Computed change in volume per atom and substitution energy for sulfur-doped crystals

This table holds change in volume per atom and substitution energy for 10 sulfur-doped crystals. The calculations used PBE as implemented in GPAW.

```
crystal   crystal structure                                                             defect  change in volume (%)  substitution energy (eV)
RbI               CsCl type                                          S-doped, cell of 32 atoms                 −1.47                      2.75
BAs                wurtzite  S-doped, −2% biaxial strain in the (0001) plane, cell of 36 atoms                 −0.72                      1.46
Li3BrCl2               P3m1                                          S-doped, cell of 48 atoms                 −0.70                      2.88
AlP             zinc blende                                          S-doped, cell of 32 atoms                 −0.54                      0.38
AlGa5As6                 R3                                          S-doped, cell of 24 atoms                  0.11                      0.24
GaInAs2               P-4m2                                          S-doped, cell of 32 atoms                  0.33                      0.00
ZrZnP                 P-62m                                          S-doped, cell of 27 atoms                  0.50                      0.73
In2AsP                   Cm                                          S-doped, cell of 24 atoms                  1.29                     −0.15
Si4Ge3C                  Pm                                          S-doped, cell of 32 atoms                  3.70                     −1.38
Si2GeC                 P3m1                                          S-doped, cell of 36 atoms                  4.25                     −0.54
```

The substitution energy is highest for S-doped Li3BrCl2, with 2.88 eV, and lowest for S-doped Si4Ge3C, with −1.38 eV. Crystals with a higher substitution energy mostly have a smaller change in volume per atom. S-doped ZrZnP and S-doped AlGa5As6 break the trend. With 0.73 eV, the substitution energy of S-doped ZrZnP is higher than the 0.24 eV of S-doped AlGa5As6. The change in volume per atom of S-doped ZrZnP is larger, though: 0.50 % against 0.11 %.